The values in the table below are the maximum zone-centre phonon frequency without LO shift, volume per atom and minimum optical phonon frequency of 7 crystals of four elements, calculated with PET-OMAD-S using UPET.

```
crystal	structure	max. phonon at Γ, no LO shift (cm⁻¹)	volume per atom (Å³)	min. optical phonon at Γ (cm⁻¹)
Ge2Sn2SeS	P4mm	165.8	21.941	-83
Zr2TiTaSi8	Amm2	447.9	15.249	127
Na4AlAgSn2	C2/m	347.0	25.988	50
AuPdSiSb	P3m1	216.6	19.049	51
YScIn2N4	P2/m	591.0	12.625	114
Pb4Te2SeS	P4/mmm	100.1	30.550	-81
La2Sc2SiSn	I4mm	247.4	26.240	70
```

The minimum optical phonon frequency ranges from −83 cm⁻¹ for Ge2Sn2SeS up to 127 cm⁻¹ for Zr2TiTaSi8. The maximum zone-centre phonon frequency without LO shift and the minimum optical phonon frequency broadly go together here, so that a higher maximum zone-centre phonon frequency without LO shift usually comes with a higher minimum optical phonon frequency. An example that does not follow the pattern is Ge2Sn2SeS, whose maximum zone-centre phonon frequency without LO shift of 165.8 cm⁻¹ exceeds the 100.1 cm⁻¹ of Pb4Te2SeS, while the minimum optical phonon frequency of Ge2Sn2SeS (−83 cm⁻¹) is lower than that of Pb4Te2SeS (−81 cm⁻¹). If you separate out the 3 crystals that contain silicon, their mean minimum optical phonon frequency is 83 cm⁻¹, against 0 cm⁻¹ for the remaining ones. The phonon frequencies below follow the usual convention, so a negative value stands for an imaginary frequency. Any such value tells us the structure is not stable as it stands.